# The electron affinity, ionisation energy and band gap of films that contain silicon

The 10 films that contain silicon in the table below are compared by their electron affinity, ionisation energy and band gap, which were computed with VASP at the rev-vdW-DF2 level. The geometries were not relaxed as part of these calculations, but had been relaxed beforehand with PBE.

| crystal | crystal structure | film | electron affinity (eV) | ionisation energy (eV) | band gap (eV) |
|---|---|---|---|---|---|
| SiO2(001) | – | 9 Å, O at the surface | 4.9 | 8.290 | 3.411 |
| Mg2TiSiO6(0001) | – | 9 Å, Si at the surface | 4.1 | 7.484 | 3.393 |
| Si5S2O8(001) | – | 9 Å, S at the surface | 4.5 | 7.167 | 2.715 |
| Si5Se2O8(001) | – | 9 Å, Se at the surface | 4.3 | 6.549 | 2.274 |
| SiGeO4(010) | Cmmm | 12.4 Å | 5.9 | 8.044 | 2.142 |
| SiGe4Sn(11-20) | P3m1 | 4.1 Å, H-capped | 3.4 | 5.107 | 1.680 |
| Si5Te2O8(001) | – | 9 Å, Te at the surface | 4.3 | 5.749 | 1.492 |
| ZnSiN2(11-20) | R-3m | 8.5 Å | 4.4 | 5.609 | 1.208 |
| SiGe2Sn(11-20) | R3m | 6.3 Å, H-capped | 3.8 | 4.878 | 1.121 |
| SnSiO4(100) | Pmn2_1 | 9.0 Å | 6.3 | 6.581 | 0.277 |

The two ends of the range of band gap are SiO2(001), with the largest band gap of 3.411 eV, and SnSiO4(100), with the smallest band gap of 0.277 eV. There is a tendency in the table for a higher ionisation energy to go together with a larger band gap, even if not every crystal fits it. When SnSiO4(100) and SiGe4Sn(11-20) are compared, the tendency is reversed: SnSiO4(100) has the higher ionisation energy, 6.581 eV against 5.107 eV, yet its band gap is smaller, 0.277 eV against 1.680 eV.